Below are 8 crystals that contain chlorine. Their densities were computed at the PBE level with VASP 6.6.1. The mean atomic mass is not a calculated result. It follows directly from the chemical formula.

```
crystal   structure  density (g/cm³)  mean atomic mass (u)
Be3Cl2           C2              1.6                 19.59
SiSb2Cl2     I4/mmm              3.7                 68.50
GeCl2        P6/mmm              3.7                 47.84
Ti2Cl         P-3m1              3.7                 43.73
Nd3BeCl      P4/mmm              4.5                 95.44
CaPtCl4      P6/mmm              4.8                 62.83
TlCl      CsCl type              6.7                119.91
Pd2Cl        I4/mmm              7.5                 82.76
```

The highest density in the table belongs to Pd2Cl, at 7.5 g/cm³. The lowest belongs to Be3Cl2, at 1.6 g/cm³. There is a general trend between the density and the mean atomic mass. It is not strict, but a higher density mostly means a higher mean atomic mass. CaPtCl4 and SiSb2Cl2 run against this tendency. Although CaPtCl4 has the higher density (4.8 g/cm³, compared with 3.7 g/cm³ for SiSb2Cl2), its mean atomic mass of 62.83 u is lower than the 68.50 u of SiSb2Cl2. The atoms of SiSb2Cl2 are heavier than those of CaPtCl4. Even so, SiSb2Cl2 is less dense. Its atoms take up more room, 31.13 Å³ per atom against 21.87 Å³. Density is mean atomic mass divided by volume per atom, and here the volume wins.